The data set covers 6 crystals of space group Pmmm that contain oxygen. For each of them the density, band gap, lattice parameter b and volume per atom were calculated in VASP with PW91, and the results are listed in the table.

| crystal | density (g/cm³) | band gap (eV) | b (Å) | volume per atom (Å³) |
|---|---|---|---|---|
| BaSrTiSnO6 | 6.0 | 2.364 | 5.7339 | 13.5 |
| SrTiSnPbO6 | 7.0 | 2.521 | 5.6863 | 13.1 |
| SrCaTiSnO6 | 5.1 | 2.809 | 5.6427 | 12.8 |
| ZrHf2SiO8 | 7.1 | 1.968 | 6.6510 | 11.7 |
| ZrHfSiGeO8 | 6.2 | 1.343 | 6.5562 | 11.1 |
| ZrSiGe2O8 | 5.2 | 1.152 | 6.4909 | 10.4 |

The lattice parameter b is largest for ZrHf2SiO8, with 6.6510 Å, and smallest for SrCaTiSnO6, with 5.6427 Å. A larger lattice parameter b mostly goes together with a smaller band gap in this set, with some exceptions. One departure from this trend is ZrHf2SiO8: its lattice parameter b of 6.6510 Å is larger than that of ZrSiGe2O8 (6.4909 Å), yet its band gap, 1.968 eV, is larger than the 1.152 eV of ZrSiGe2O8.

These results do not establish that all of the crystals can be made. Some of them exist only on paper.